Calculated band gaps in crystals of space group P6_3mc that contain sulfur

Here 13 crystals of space group P6_3mc that contain sulfur are listed with band gaps. These values were calculated in Quantum ESPRESSO 7.5 with rev-vdW-DF2. No calculation enters the mean atomic mass. It is fixed by the composition.

| crystal | band gap (eV) | mean atomic mass (u) |
|---|---|---|
| BiSCl | 1.6 | 92.16 |
| CdPbSeS | 1.0 | 107.66 |
| WSeS | 0.9 | 98.29 |
| ZrS2 | 0.9 | 51.78 |
| MoSeS | 0.8 | 68.99 |
| GaInSeS | 0.6 | 73.89 |
| HgPbSeS | 0.5 | 129.71 |
| MgIn2S4 | 0.5 | 54.60 |
| ZnIn2S4 | 0.1 | 60.47 |
| TiS2 | 0.0 | 37.33 |
| WS2 | 0.0 | 82.65 |
| ReTeS | 0.0 | 115.29 |
| PbS2 | 0.0 | 90.44 |

Compare BiSCl and PbS2. Their mean atomic mass is almost equal: 92.16 u and 90.44 u. Their band gap is not: 1.6 eV and 0.0 eV. No clear link between the mean atomic mass and the band gap appears in these data.

Whether these crystals can all be made is not shown by such calculations. Some are purely hypothetical.